The band gaps shown here for 14 crystals of four elements come from PBE+D3(BJ) calculations run in Quantum ESPRESSO. The crystal structures had been relaxed with PBEsol before these calculations. The column for mean atomic mass is derived from the formula alone.

| crystal | structure | band gap (eV) | mean atomic mass (u) |
|---|---|---|---|
| Ca2Mg2OF6 | Pmmn | 4.774 | 23.5 |
| Mg3ZnSi4N8 | P1 | 3.786 | 22.7 |
| SrC2S2N2 | C2/c | 3.771 | 29.1 |
| Ba2Na2H3F3 | P-4m2 | 3.444 | 38.1 |
| Rb3KHg2O4 | Amm2 | 2.220 | 76.1 |
| MgZn2CdS4 | Pm | 2.080 | 49.5 |
| Zn2GeSnO6 | R3 | 1.508 | 41.8 |
| Cd2HgSeS2 | P3m1 | 0.176 | 94.8 |
| Cu6Te2Se3S | P3m1 | 0.000 | 75.5 |
| Al3InAsN3 | P3m1 | 0.000 | 39.1 |
| Cs2AuBiBr6 | P4/mmm | 0.000 | 115.1 |
| Ga2InSbAs2 | P3m1 | 0.000 | 87.6 |
| ZnSnAsP | P3m1 | 0.000 | 72.5 |
| GaInSbN | P3m1 | 0.000 | 80.1 |

In most cases, the crystals whose mean atomic mass is higher have a smaller band gap. Rb3KHg2O4 and Al3InAsN3 go against this tendency. The mean atomic mass of Rb3KHg2O4 is higher (76.1 u against 39.1 u), but its band gap is larger (2.220 eV against 0.000 eV).

Similarly, the mean atomic mass of Cd2HgSeS2 (94.8 u) is higher than that of Cu6Te2Se3S (75.5 u), and yet the band gap of Cd2HgSeS2, 0.176 eV, is larger than the 0.000 eV of Cu6Te2Se3S. For Rb3KHg2O4, mean atomic mass is 76.1 u and band gap is 2.220 eV. For Cu6Te2Se3S, mean atomic mass is nearly the same at 75.5 u, while band gap is clearly different at 0.000 eV. Of the crystals in the table, 3 contain magnesium. Their mean band gap is 3.547 eV, while the remaining ones average 1.011 eV.